For 6 crystals that contain rhodium, the volume per atom, minimum direct gap and density were calculated at the r2SCAN level in VASP 6.6.1. The results are tabulated below.

```
crystal                volume per atom (Å³)  minimum direct gap (eV)  density (g/cm³)
K2NaRhF6 (Fm-3m)                     14.413                     2.61            3.665
NaRhO2 (R-3m)                        10.737                     1.83            6.105
NbRhO4 (I4_1md)                      11.226                     1.21            6.405
RhSbS (P2_13)                        18.605                     1.41            7.638
ZrRhAs (half-Heusler)                18.683                     1.66            7.971
NbRhGe (half-Heusler)                17.473                     1.29            8.504
```

A larger volume per atom mostly went together with a higher density. The trend did not hold for K2NaRhF6 compared with NaRhO2. Although K2NaRhF6 had the larger volume per atom (14.413 Å³ versus 10.737 Å³), its density (3.665 g/cm³) was lower than that of NaRhO2 (6.105 g/cm³). Each density was computed from the mean atomic mass (u) and the volume per atom (Å³). Their ratio, multiplied by 1.6605, gave the density in g/cm³. ZrRhAs came out with the largest volume per atom, 18.683 Å³. At the other end, NaRhO2 gave 10.737 Å³.